Using GPAW with LDA, the density, Young's modulus and bulk modulus were calculated for each of 7 crystals of space group Pmm2, and the table records the results.

\begin{tabular}{lrrr}
\hline
crystal & density (g/cm³) & Young's modulus (GPa) & bulk modulus (GPa) \\
\hline
SiGeSn2 & 5.23 & 85.88 & 60.2 \\
Al4AsP3 & 2.77 & 116.54 & 86.5 \\
AlGaIn2Sb4 & 5.55 & 68.30 & 52.4 \\
AlGaIn2Sb2As2 & 5.43 & 73.72 & 58.0 \\
AlGaSbP & 4.36 & 98.58 & 71.1 \\
MgZn2CdO4 & 5.64 & 96.42 & 140.5 \\
Cd3HgTe2Se2 & 6.60 & 40.70 & 51.7 \\
\hline
\end{tabular}

The table showed a tendency for the bulk modulus to be higher in crystals whose Young's modulus was higher. This did not hold for Al4AsP3 and MgZn2CdO4. Although the Young's modulus was higher for Al4AsP3 (116.54 GPa) than for MgZn2CdO4 (96.42 GPa), the bulk modulus of Al4AsP3 (86.5 GPa) was lower than that of MgZn2CdO4 (140.5 GPa). The highest Young's modulus in the table belonged to Al4AsP3, at 116.54 GPa, while Cd3HgTe2Se2 had the lowest Young's modulus, at 40.70 GPa.